## Maximum zone-centre phonon frequency without LO shift and lattice parameter a of crystals with the fluorite structure

Here we have 11 crystals with the fluorite structure, and for each one the table lists the maximum zone-centre phonon frequency without LO shift and lattice parameter a, which we calculated with SevenNet-0 in SevenNet.

| crystal | max. phonon at Γ, no LO shift (cm⁻¹) | a (Å) |
|---|---|---|
| LaH2 | 655.6 | 5.65 |
| CeO2 | 409.6 | 5.47 |
| MgF2 | 338.3 | 5.01 |
| NiSi2 | 308.1 | 5.44 |
| CaF2 | 294.2 | 5.52 |
| SrF2 | 272.9 | 5.87 |
| RuSi2 | 254.6 | 5.69 |
| NiW2 | 250.2 | 5.75 |
| BaF2 | 233.2 | 6.27 |
| NiMo2 | 203.2 | 5.77 |
| CoMo2 | 150.3 | 5.73 |

For maximum zone-centre phonon frequency without LO shift, the two ends are LaH2 at 655.6 cm⁻¹ and CoMo2 at 150.3 cm⁻¹. Now compare maximum zone-centre phonon frequency without LO shift with lattice parameter a: crystals with a higher maximum zone-centre phonon frequency without LO shift mostly have a smaller lattice parameter a. If you compare LaH2 with NiSi2, it goes against the trend. LaH2 has the higher maximum zone-centre phonon frequency without LO shift (655.6 cm⁻¹ against 308.1 cm⁻¹), and still its lattice parameter a (5.65 Å) is larger than that of NiSi2 (5.44 Å). Take MgF2 338.3 cm⁻¹, CaF2 294.2 cm⁻¹, SrF2 272.9 cm⁻¹, BaF2 233.2 cm⁻¹. Only one element changes, down the group, and the maximum zone-centre phonon frequency without LO shift drops step by step.